**Volume per atom, band gap, effective electron mass and density of crystals of space group R3m**

For 8 crystals of space group R3m, the volume per atom, band gap, effective electron mass and density were calculated with SCAN, using GPAW. The results are gathered in the table below.

| crystal | volume per atom (Å³) | band gap (eV) | electron mass (mₑ) | density (g/cm³) |
|---|---|---|---|---|
| ScCdPS | 25.4 | 2.26 | 0.27 | 3.60 |
| GeSiC2 | 11.6 | 0.58 | 0.30 | 4.46 |
| KPO3 | 16.4 | 3.68 | 0.63 | 2.38 |
| K2TaNbO6 | 12.8 | 2.83 | 0.64 | 5.83 |
| KCNO | 19.3 | 4.85 | 0.66 | 1.74 |
| KAsCO | 26.9 | 3.17 | 0.69 | 2.19 |
| KNbO3 | 12.9 | 3.05 | 0.94 | 4.64 |
| KNO3 | 14.8 | 3.55 | 2.60 | 2.27 |

The band gap of KCNO, 4.85 eV, is the largest in the table, while that of GeSiC2, 0.58 eV, is the smallest. There is a tendency in the table for the band gap to be smaller where the density is higher. KPO3 and KAsCO are one example that goes against this tendency. KPO3 has the higher density (2.38 g/cm³ against 2.19 g/cm³), but its band gap is larger: 3.68 eV against 3.17 eV.